Poisson's ratio and bulk modulus of crystals that contain aluminium

The table contains 12 crystals that contain aluminium. For each crystal it shows the Poisson's ratio and bulk modulus, calculated with PET-MAD-S 1.6 in UPET.

| crystal | Poisson's ratio | bulk modulus (GPa) |
|---|---|---|
| GaAlSb2 (Cm) | 0.257 | 49.95 |
| LaAl3Pd (I4mm) | 0.295 | 76.70 |
| MgAl2AgAu2 (P-3m1) | 0.348 | 96.48 |
| ScAlIn2N4 (Pm) | 0.318 | 152.05 |
| Al2Ga2SbAs3 (Amm2) | 0.259 | 63.09 |
| Li2AlIn (Heusler) | 0.257 | 39.42 |
| Sr4Al3InSn4 (P3m1) | 0.232 | 39.52 |
| Al7Ag (Cmmm) | 0.302 | 90.90 |
| AlPd (CsCl type) | 0.335 | 148.74 |
| Sc3AlGa4P8 (Fmm2) | 0.361 | 75.46 |
| Y2Al5In (I4/mmm) | 0.189 | 68.00 |
| YAl2InN4 (I-4) | 0.321 | 157.33 |

The highest Poisson's ratio in the table belongs to Sc3AlGa4P8 (0.361), and the lowest to Y2Al5In (0.189). As a rule of thumb for this table, the higher the bulk modulus, the higher the Poisson's ratio. Not every pair of crystals follows it.

The tendency does not hold for ScAlIn2N4 and Sc3AlGa4P8. For ScAlIn2N4, the bulk modulus is 152.05 GPa and the Poisson's ratio is 0.318. For Sc3AlGa4P8, they are 75.46 GPa and 0.361. So ScAlIn2N4 has the higher bulk modulus but the lower Poisson's ratio. The 5 crystals that contain indium have a mean Poisson's ratio of 0.263. The mean for the other crystals is 0.308.